This table contains 14 crystals of three elements. Their elastic constant C33, Poisson's ratio and longitudinal speed of sound were not taken from experiment but calculated with optB88-vdW in SIESTA 5.4.2.

| crystal | structure | C33 (GPa) | Poisson's ratio | longitudinal speed of sound (km/s) |
|---|---|---|---|---|
| La2PN | P4/mmm | 178.6 | 0.2327 | 5.26 |
| ZrTiN2 | P4/mmm | 552.0 | 0.2381 | 8.69 |
| B2PN | P-4m2 | 478.8 | 0.1343 | 12.62 |
| CdPbP2 | I-42d | 69.5 | 0.3012 | 3.80 |
| ZrHfN2 | P4/mmm | 547.9 | 0.2527 | 6.62 |
| YAlN2 | P3m1 | 206.5 | 0.3593 | 6.66 |
| GaInSb2 | P-4m2 | 61.5 | 0.2796 | 3.60 |
| GaInAs2 | P-4m2 | 80.3 | 0.2698 | 4.21 |
| CdSnP2 | I-42d | 77.3 | 0.2908 | 4.50 |
| Y2PN | P4/mmm | 241.7 | 0.1994 | 6.70 |
| BaAgAs | P-6m2 | 83.8 | 0.2569 | 3.83 |
| GaBN2 | R3m | 611.9 | 0.2661 | 8.79 |
| BaLiAs | P-6m2 | 78.8 | 0.2247 | 3.89 |
| Sc4GeTe7 | P-3m1 | 65.4 | 0.2566 | 3.74 |

Of all entries, GaBN2 has the highest elastic constant C33, at 611.9 GPa, and GaInSb2 the lowest, at 61.5 GPa. A tendency is seen for the elastic constant C33 to be higher where the longitudinal speed of sound is higher. An exception to this tendency is CdSnP2: its longitudinal speed of sound is higher than that of BaAgAs (4.50 km/s against 3.83 km/s), yet its elastic constant C33 is lower (77.3 GPa against 83.8 GPa). Likewise, a higher longitudinal speed of sound is obtained for B2PN than for ZrTiN2 (12.62 km/s against 8.69 km/s), while the elastic constant C33 of B2PN, at 478.8 GPa, is lower than the 552.0 GPa computed for ZrTiN2.